Results for silicon-doped crystals: substitution energy and density of states near the Fermi level

The following 10 silicon-doped crystals were calculated with PBE in VASP 6.6.1. The table gives their substitution energy and density of states near the Fermi level.

<table>
<tr><th>crystal</th><th>crystal structure</th><th>defect</th><th>substitution energy (eV)</th><th>DOS within 0.4 eV of the Fermi level (states/eV per atom)</th></tr>
<tr><td>La4BiSb</td><td>I4mm</td><td>Si-doped, cell of 30 atoms</td><td>1.3</td><td>1.209</td></tr>
<tr><td>La6GaAs</td><td>P4/mmm</td><td>Si-doped, cell of 32 atoms</td><td>1.0</td><td>1.194</td></tr>
<tr><td>BaSrPd4As4</td><td>C2/m</td><td>Si-doped, cell of 30 atoms</td><td>0.0</td><td>0.463</td></tr>
<tr><td>Nb2AsP</td><td>Imm2</td><td>Si-doped, cell of 36 atoms</td><td>0.8</td><td>0.328</td></tr>
<tr><td>AlFe</td><td>CsCl type</td><td>Si-doped, cell of 32 atoms</td><td>−0.7</td><td>1.036</td></tr>
<tr><td>Co2NiS4</td><td>I4_1/amd</td><td>Si-doped, cell of 28 atoms</td><td>−0.2</td><td>0.574</td></tr>
<tr><td>Ga3AsPN</td><td>P3m1</td><td>Si-doped, cell of 24 atoms</td><td>1.6</td><td>0.149</td></tr>
<tr><td>Hf2Al3Cu</td><td>R-3m</td><td>Si-doped, cell of 24 atoms</td><td>−0.3</td><td>0.630</td></tr>
<tr><td>CrSb2</td><td>Pnnm</td><td>Si-doped, cell of 24 atoms</td><td>0.6</td><td>0.491</td></tr>
<tr><td>AlOs2W</td><td>Heusler</td><td>Si-doped, cell of 32 atoms</td><td>0.9</td><td>0.595</td></tr>
</table>

Of the crystals in the table, Si-doped La4BiSb has the highest density of states near the Fermi level, at 1.209 states/eV per atom, and Si-doped Ga3AsPN has the lowest density of states near the Fermi level, at 0.149 states/eV per atom. In this set, the density of states near the Fermi level does not follow the substitution energy in any clear way. Only neutral defects are considered, and atoms are exchanged with the pure elements in the energies given.